Here we look at 14 films that contain palladium. For each one, r2SCAN calculations in the unnamed code gave the density of states near the Fermi level, work function, mean nearest-neighbour distance and surface energy shown in the table.

| crystal | crystal structure | film | DOS within 0.2 eV of the Fermi level (states/eV per atom) | work function (eV) | mean nearest-neighbour distance (Å) | surface energy (J/m²) |
|---|---|---|---|---|---|---|
| SrPdP(11-20) | P6_3/mmc | 6.1 Å | 0.866 | 3.2 | 2.5921 | 1.13 |
| Ti2Pd(101) | I4/mmm | 11.8 Å | 0.927 | 3.2 | 2.6769 | 2.21 |
| BaPdSiGe2(100) | I4mm | 9.0 Å | 0.416 | 3.6 | 2.6791 | 0.76 |
| Hf3CoPd2Ge3(010) | Amm2 | 11.8 Å | 0.459 | 3.6 | 2.5722 | 2.10 |
| Pd2SiGe(010) | Pmc2_1 | 12.5 Å | 0.401 | 4.3 | 2.4403 | 1.62 |
| V4Pd5(001) | I4/mmm | 3.7 Å | 1.108 | 4.4 | 2.4416 | 1.94 |
| ZrPd7As2(100) | I4/mmm | 6.1 Å | 0.585 | 4.5 | 2.5496 | 1.36 |
| AlPd(110) | P2_13 | 6.9 Å | 0.405 | 4.6 | 2.5107 | 1.82 |
| NiPdGe2(010) | Pmn2_1 | 11.2 Å | 0.421 | 4.6 | 2.4132 | 1.58 |
| Ni4PdPt2(11-20) | R3m | 6.6 Å | 0.714 | 4.6 | 2.4645 | 2.03 |
| Ni2Pd3PtSi3(010) | Amm2 | 21.1 Å | 0.241 | 4.7 | 2.3466 | 1.97 |
| GaNiPdAs(100) | Pmn2_1 | 7.0 Å | 0.481 | 4.8 | 2.3606 | 1.23 |
| NiPdSiGe(010) | Pmn2_1 | 5.7 Å | 0.487 | 4.8 | 2.3506 | 1.41 |
| MgPd2Pt5(100) | I4/mmm | 5.8 Å | 1.308 | 5.1 | 2.7140 | 2.03 |

The surface energy does not follow the density of states near the Fermi level in any clear way here. Averaged over the 3 crystals that contain platinum, the surface energy is 2.01 J/m². The remaining crystals average 1.56 J/m². The highest surface energy in the table belongs to Ti2Pd(101) (2.21 J/m²), the lowest to BaPdSiGe2(100) (0.76 J/m²).